For 18 crystals of space group P-6m2, the volume per atom and density were calculated with LDA, using CP2K 2026.2, and are given below. The mean atomic mass in the table was not a result of the calculations but followed from the formula.

```
crystal    volume per atom (Å³)  mean atomic mass (u)  density (g/cm³)
Al6PN5                     16.3                 21.91              2.2
B3PN2                      11.1                 15.24              2.3
Na6GeSe                    25.3                 36.19              2.4
MgSc2C2                    14.9                 27.65              3.1
B3AsN2                     11.9                 22.56              3.2
B4SbN3                     12.2                 25.88              3.5
B3SbN2                     13.7                 30.37              3.7
MgCuO2                     10.6                 29.96              4.7
Zn2IBr3                    28.9                 82.90              4.8
CrMoS4                     16.0                 46.03              4.8
MgCdSe2                    25.5                 73.66              4.8
SiGe3                      21.2                 61.49              4.8
Ti4AlGeC2                  13.0                 39.39              5.0
LaAlGe                     22.3                 79.51              5.9
ZnGa2GeO6                  10.5                 37.34              5.9
TiMoSe4                    20.1                 76.62              6.3
Zr2PbO3                    13.9                 72.94              8.7
In2Bi3Sb                   28.8                163.06              9.4
```

The mean atomic mass tended to follow the volume per atom. Crystals whose volume per atom was larger generally showed a higher mean atomic mass. Al6PN5 and ZnGa2GeO6 went against this. With a volume per atom of 16.3 Å³, Al6PN5 exceeded ZnGa2GeO6, at 10.5 Å³, yet the mean atomic mass of Al6PN5 was 21.91 u and thus lower than the 37.34 u of ZnGa2GeO6.

A further exception was found for Na6GeSe and Zr2PbO3: Na6GeSe had the larger volume per atom (25.3 Å³ against 13.9 Å³), yet its mean atomic mass was lower than that of Zr2PbO3 (36.19 u against 72.94 u). A mean volume per atom of 23.6 Å³ was found for the 3 crystals that contain selenium, compared with 16.4 Å³ for the remaining ones.